Crystals that contain aluminium: effective hole mass, volume per atom and effective electron mass

Values of effective hole mass, volume per atom and effective electron mass are given for 14 crystals that contain aluminium. All were calculated with PBE in VASP 6.6.1.

| crystal | hole mass (mₑ) | volume per atom (Å³) | electron mass (mₑ) |
|---|---|---|---|
| Al3GaB2N6 (P31m) | 0.689 | 9.095 | 0.42 |
| LuMgAlC2 (P-4m2) | 0.750 | 15.054 | 0.28 |
| Al5Ga3Sb8 (Cm) | 0.077 | 30.163 | 0.03 |
| Sc3Al3Ga2N8 (Cm) | 0.471 | 10.047 | 0.72 |
| Sc2AlBiO6 (R32) | 3.734 | 12.590 | 0.92 |
| LuYAl2O6 (P4/mmm) | 0.753 | 10.086 | 0.47 |
| Al3In2As3N8 (Pm) | 1.070 | 13.381 | 0.46 |
| Al2GaIn2N5 (R3m) | 0.372 | 12.956 | 0.12 |
| Al4SbAs3 (P-43m) | 0.188 | 25.138 | 0.13 |
| CaZrAl2O6 (I-42m) | 1.045 | 10.052 | 1.19 |
| Al4SbAs2P (Amm2) | 0.228 | 24.419 | 0.14 |
| Sc2Al3InN6 (P1) | 1.133 | 12.662 | 0.37 |
| AlGa3InN5 (R3m) | 0.513 | 12.358 | 0.13 |
| Sc2Al2GaInN6 (Amm2) | 0.609 | 10.640 | 0.31 |

A larger volume per atom mostly goes with a smaller effective electron mass in this set. Against the trend, Sc2AlBiO6, although its volume per atom (12.590 Å³) is larger than that of Al3GaB2N6 (9.095 Å³), has an effective electron mass of 0.92 mₑ, which is larger than the 0.42 mₑ of Al3GaB2N6. Of all entries, Al5Ga3Sb8 has the largest volume per atom, 30.163 Å³, and Al3GaB2N6 the smallest volume per atom, 9.095 Å³. These results do not indicate whether every crystal listed can be made. Some of them exist only on paper.